Table of band gap, lattice parameter a, Young's modulus and Debye temperature for crystals of space group Pm-3m that contain tellurium

For 14 crystals of space group Pm-3m that contain tellurium, the band gap, lattice parameter a, Young's modulus and Debye temperature were calculated with PBEsol in VASP and are given in the table.

| crystal | band gap (eV) | a (Å) | Young's modulus (GPa) | elastic Debye temperature (K) |
|---|---|---|---|---|
| Ca3SnTe4 | 0.444 | 6.31 | 60 | 230.8 |
| Sr3SnTe4 | 0.685 | 6.55 | 53 | 201.2 |
| Sr4TeO3 | 2.079 | 5.71 | 95 | 332.2 |
| Hg3PbTe4 | 0.000 | 6.13 | 46 | 146.5 |
| K8TeSe3 | 2.071 | 7.74 | 21 | 180.5 |
| Ge4Te3Se | 0.000 | 5.83 | 107 | 301.2 |
| Zn4TeSe3 | 0.000 | 5.38 | 91 | 283.0 |
| Pb4Te3Se | 0.000 | 6.36 | 69 | 188.8 |
| Sn4Te3Se | 0.000 | 6.20 | 72 | 224.0 |
| Sr4TeSe3 | 1.868 | 6.32 | 66 | 249.2 |
| Ca4TeSe3 | 1.709 | 6.00 | 77 | 306.8 |
| Ca3PbTe4 | 1.208 | 6.35 | 60 | 218.8 |
| La4P3Te | 0.000 | 6.09 | 108 | 297.8 |
| Cd4Te3Se | 0.000 | 5.92 | 63 | 204.5 |

- Debye temperature ranges from 146.5 K for Hg3PbTe4 to 332.2 K for Sr4TeO3.
- On the whole, sorting by Debye temperature also sorts by Young's modulus, with some departures.
- Compare Ca3SnTe4 with Pb4Te3Se: Debye temperature 230.8 K against 188.8 K, Young's modulus 60 GPa against 69 GPa. The Debye temperature of Ca3SnTe4 is higher, yet its Young's modulus is lower.
- The mean Debye temperature is 184.7 K among the 3 crystals that contain lead and 255.6 K among the rest.